Crystals of space group R3m compared by density and volume per atom

Computed with LDA (SIESTA): density and volume per atom for 7 crystals of space group R3m. Mean atomic mass comes straight from the formula, not from the calculations.

| crystal | mean atomic mass (u) | density (g/cm³) | volume per atom (Å³) |
|---|---|---|---|
| Sc4GaN5 | 32.0 | 4.0 | 13.37 |
| Al2O3 | 20.4 | 3.8 | 8.83 |
| Y2Pd2SiTe | 91.1 | 7.0 | 21.52 |
| SnPb4Te4S | 149.0 | 8.0 | 30.84 |
| GaInTeSe | 97.8 | 5.6 | 28.82 |
| Ti2Si3Sn2C3 | 45.3 | 5.1 | 14.91 |
| Si7GeC6 | 24.4 | 3.5 | 11.73 |

At 30.84 Å³, the volume per atom of SnPb4Te4S is the largest here. The volume per atom of Al2O3, 8.83 Å³, is the smallest. Order the table by the mean atomic mass and the volume per atom is in the same order too, for all entries. For the 3 entries that contain tellurium, the volume per atom averages 27.06 Å³. The remaining ones average 12.21 Å³. Expect slightly too small volumes from LDA, and correspondingly slightly high densities.